Table of bulk modulus, band gap and Young's modulus for a set of crystals of space group I-42m

Calculations with r2SCAN in GPAW 26.7.0 have now been completed for 6 crystals of space group I-42m, and the table presents the resulting bulk modulus, band gap and Young's modulus.

```
crystal     bulk modulus (GPa)  band gap (eV)  Young's modulus (GPa)
Zn2InCuS4                 76.6           1.21                   83.2
Mg2InCuS4                 67.0           1.54                   61.4
Mg2AlCuSe4                58.6           1.93                   58.5
InCd2AgSe4                51.9           0.65                   39.1
Cu2HgBr4                  19.4           0.35                   16.7
Cu2HgCl4                  20.1           0.24                    8.2
```

On the whole, band gap and Young's modulus move in the same direction across the table, although individual crystals depart from this. Mg2AlCuSe4 and Zn2InCuS4 form an exception: the larger band gap belongs to Mg2AlCuSe4 (1.93 eV, compared with 1.21 eV), whereas its Young's modulus (58.5 GPa) is lower than that of Zn2InCuS4 (83.2 GPa). Among all entries, the band gap is largest for Mg2AlCuSe4, with 1.93 eV, and smallest for Cu2HgCl4, with 0.24 eV.